The table below lists the distance to the site's neighbours and change in volume per atom of 10 point defects in crystals that contain titanium, all calculated with PET-OMAD-S in UPET 0.3.1.

| crystal | crystal structure | defect | mean distance to neighbours (Å) | change in volume (%) |
|---|---|---|---|---|
| HfTiN2 | C2/m | 25% W | 2.1905 | -1.880 |
| Zr2HfTiSi4 | Pm | 12.5% Nb | 2.6660 | -0.936 |
| TiNbAlC | P-3m1 | 25% N | 2.1625 | -0.829 |
| Ti5Si3C | P6_3/mcm | V-doped, cell of 36 atoms | 2.5306 | -0.786 |
| TiCoNiSi3 | R3m | V-doped, −1% biaxial strain in the (0001) plane, cell of 24 atoms | 2.5551 | -0.656 |
| Zr3Hf2TiN6 | P3m1 | 16.7% O | 2.3314 | 0.279 |
| Ti3NiSi4 | Pm | 6.25% Ge | 2.6015 | 0.354 |
| TiMo7 | Cmmm | 7.14% Nb | 2.7319 | 0.825 |
| Ti2NbCN2 | Imm2 | 10% P | 2.3408 | 3.855 |
| Ti2CN | R-3m | 14.3% Se | 2.3736 | 5.787 |

The table shows no clear relationship between the change in volume per atom and the distance to the site's neighbours. In this set, HfTiN2 with 25% W has the smallest change in volume per atom, at -1.880 %, and Ti2CN with 14.3% Se the largest change in volume per atom, at 5.787 %.